# Computed formation energy, density and mean nearest-neighbour distance of crystals of space group R-3m that contain phosphorus

We computed formation energy, density and mean nearest-neighbour distance with PBE+D3(BJ) in VASP for 13 crystals of space group R-3m that contain phosphorus, and the table gives the results.

```json
[
  {"crystal": "Ca3P2O8", "formation energy (eV/atom)": -2.98, "density (g/cm³)": 3.464, "mean nearest-neighbour distance (Å)": 1.7204},
  {"crystal": "Ti2PTe2", "formation energy (eV/atom)": -0.95, "density (g/cm³)": 6.138, "mean nearest-neighbour distance (Å)": 2.5737},
  {"crystal": "Ba2P", "formation energy (eV/atom)": -0.84, "density (g/cm³)": 3.551, "mean nearest-neighbour distance (Å)": 3.1498},
  {"crystal": "Mo2PS2", "formation energy (eV/atom)": -0.55, "density (g/cm³)": 6.042, "mean nearest-neighbour distance (Å)": 2.4018},
  {"crystal": "Mo2PSe2", "formation energy (eV/atom)": -0.29, "density (g/cm³)": 6.963, "mean nearest-neighbour distance (Å)": 2.4836},
  {"crystal": "Mo2PTe2", "formation energy (eV/atom)": -0.19, "density (g/cm³)": 7.587, "mean nearest-neighbour distance (Å)": 2.5673},
  {"crystal": "AsP3", "formation energy (eV/atom)": 0.01, "density (g/cm³)": 4.099, "mean nearest-neighbour distance (Å)": 2.3167},
  {"crystal": "P2Se3", "formation energy (eV/atom)": 0.03, "density (g/cm³)": 4.930, "mean nearest-neighbour distance (Å)": 2.5465},
  {"crystal": "As3P", "formation energy (eV/atom)": 0.03, "density (g/cm³)": 5.345, "mean nearest-neighbour distance (Å)": 2.4150},
  {"crystal": "P5Cl2", "formation energy (eV/atom)": 0.08, "density (g/cm³)": 2.977, "mean nearest-neighbour distance (Å)": 2.4308},
  {"crystal": "P5Br2", "formation energy (eV/atom)": 0.10, "density (g/cm³)": 3.927, "mean nearest-neighbour distance (Å)": 2.4790},
  {"crystal": "P5I2", "formation energy (eV/atom)": 0.15, "density (g/cm³)": 4.621, "mean nearest-neighbour distance (Å)": 2.5393},
  {"crystal": "P4Te3", "formation energy (eV/atom)": 0.18, "density (g/cm³)": 5.619, "mean nearest-neighbour distance (Å)": 2.6494}
]
```

The highest formation energy in the table belongs to P4Te3 (0.18 eV/atom), the lowest to Ca3P2O8 (-2.98 eV/atom). Sorting the table by formation energy does not bring the mean nearest-neighbour distance into any clear order. Look at P5Cl2 0.08 eV/atom, P5Br2 0.10 eV/atom, P5I2 0.15 eV/atom: a single element moves down its group, and the formation energy goes up every time.